The following table covers 13 crystals that contain copper and gives their maximum atomic spin moments as calculated with HSEsol in the unnamed plane-wave code. The structures are relaxed with PBE first and then used as they are. The mean atomic mass column reflects the formula of each crystal, not a computed value.

```json
[
  {"crystal": "GaInCuO4 (R3m)", "mean atomic mass (u)": 45, "max. spin moment of an atom (μB)": 0.78},
  {"crystal": "NiCuRh2F12 (P-1)", "mean atomic mass (u)": 35, "max. spin moment of an atom (μB)": 1.76},
  {"crystal": "FeCuPt2F12 (P-1)", "mean atomic mass (u)": 46, "max. spin moment of an atom (μB)": 3.81},
  {"crystal": "Mg4CuO5 (I4/m)", "mean atomic mass (u)": 24, "max. spin moment of an atom (μB)": 0.77},
  {"crystal": "Be3CuO4 (Amm2)", "mean atomic mass (u)": 19, "max. spin moment of an atom (μB)": 0.73},
  {"crystal": "NiCu2Te3 (P-6m2)", "mean atomic mass (u)": 95, "max. spin moment of an atom (μB)": 0.90},
  {"crystal": "MnCuRh2F12 (P-1)", "mean atomic mass (u)": 35, "max. spin moment of an atom (μB)": 2.86},
  {"crystal": "FeCuRh2F12 (P-1)", "mean atomic mass (u)": 35, "max. spin moment of an atom (μB)": 4.13},
  {"crystal": "CsLiCuF4 (P4/mmm)", "mean atomic mass (u)": 40, "max. spin moment of an atom (μB)": 0.82},
  {"crystal": "GaCuO2 (P3m1)", "mean atomic mass (u)": 41, "max. spin moment of an atom (μB)": 0.13},
  {"crystal": "In2CuO4 (spinel)", "mean atomic mass (u)": 51, "max. spin moment of an atom (μB)": 0.60},
  {"crystal": "Sc2CuPbO6 (P-6m2)", "mean atomic mass (u)": 46, "max. spin moment of an atom (μB)": 0.59},
  {"crystal": "NiCu2Se3 (P-6m2)", "mean atomic mass (u)": 70, "max. spin moment of an atom (μB)": 1.37}
]
```

At 4.13 μB, the maximum atomic spin moment of FeCuRh2F12 is the largest in the set. GaCuO2 has the smallest, 0.13 μB. In this set the mean atomic mass does not follow the maximum atomic spin moment in any clear way. For the 5 crystals that contain fluorine, the maximum atomic spin moment averages 2.68 μB. The rest average 0.73 μB.